# Computed mean nearest-neighbour distance, density of states near the Fermi level and surface energy for films with (010) faces

The table brings together 13 films with (010) faces and their mean nearest-neighbour distance, density of states near the Fermi level and surface energy, every figure the result of a calculation with PBE, run in CP2K 2026.2.

| crystal | crystal structure | film | mean nearest-neighbour distance (Å) | DOS within 0.2 eV of the Fermi level (states/eV per atom) | surface energy (J/m²) |
|---|---|---|---|---|---|
| WP2(010) | Cmc2_1 | 22.3 Å | 2.2857 | 0.28 | 1.43 |
| NiPdSi2(010) | Pmn2_1 | 10.7 Å | 2.3548 | 0.36 | 1.64 |
| TaWN2(010) | Pmc2_1 | 11.7 Å | 2.1583 | 0.36 | 2.50 |
| HfTiSi2(010) | P2_1/m | 5.5 Å | 2.4989 | 0.48 | 1.88 |
| NbWO4(010) | Cmmm | 7.0 Å | 1.9580 | 0.52 | 0.97 |
| NiAs2(010) | Pnnm | 11.5 Å | 2.3542 | 0.52 | 0.95 |
| NbWSi4(010) | P2_1/m | 6.9 Å | 2.5793 | 0.66 | 2.17 |
| YNi(010) | Pnma | 6.1 Å | 2.6155 | 0.69 | 1.29 |
| ZrTiSi2(010) | P2_1/m | 3.7 Å | 2.5367 | 0.74 | 1.86 |
| TiPtSi2(010) | Pmn2_1 | 11.3 Å | 2.5187 | 0.74 | 1.50 |
| TaW(010) | Cmmm | 9.2 Å | 2.7375 | 0.82 | 2.79 |
| WMo(010) | Cmmm | 6.7 Å | 2.6874 | 0.91 | 3.12 |
| WMo2(010) | Fmmm | 9.0 Å | 2.6791 | 0.94 | 2.96 |

As a loose trend, the density of states near the Fermi level is higher in those crystals whose mean nearest-neighbour distance is larger. The comparison of NiPdSi2(010) with NbWO4(010) goes against the trend. With 2.3548 Å to 1.9580 Å, NiPdSi2(010) has the larger mean nearest-neighbour distance, but with 0.36 states/eV per atom to 0.52 states/eV per atom, its density of states near the Fermi level is the lower of the two. For density of states near the Fermi level, WMo2(010) sits at the upper end of the table with 0.94 states/eV per atom and WP2(010) at the lower end with 0.28 states/eV per atom.